The table below lists the electron affinity and minimum direct gap of 9 films with (11-20) faces, all calculated with PBE in CP2K 2026.2. The crystal structures had been relaxed beforehand with a different method, PBEsol.

\begin{tabular}{lrrrr}
\hline
crystal & crystal structure & film & electron affinity (eV) & minimum direct gap (eV) \\
\hline
PbHCl(11-20) & P6\_3/mmc & 5.9 Å & 3.48 & 0.629 \\
Ga4InSb5(11-20) & R3m & 8.8 Å & 3.95 & 0.960 \\
Al3As2P(11-20) & P3m1 & 9.9 Å & 4.70 & 1.032 \\
Mg3ZnO4(11-20) & R-3m & 7.5 Å & 3.38 & 1.335 \\
In3As2N(11-20) & P3m1 & 4.0 Å & 3.78 & 1.503 \\
ScAl2InN4(11-20) & P3m1 & 6.6 Å & 3.25 & 1.567 \\
SiGe3(11-20) & P3m1 & 5.9 Å, H-capped & 3.07 & 2.334 \\
AlBN2(11-20) & P3m1 & 10.0 Å & 2.40 & 2.686 \\
Si3Sn(11-20) & P3m1 & 4.0 Å, H-capped & 2.71 & 3.181 \\
\hline
\end{tabular}

There is a tendency, rather than a strict rule, for a larger minimum direct gap to accompany a smaller electron affinity. One case running against this is Al3As2P(11-20), whose minimum direct gap (1.032 eV) exceeds that of PbHCl(11-20) (0.629 eV) while its electron affinity (4.70 eV) is larger than that of PbHCl(11-20) (3.48 eV).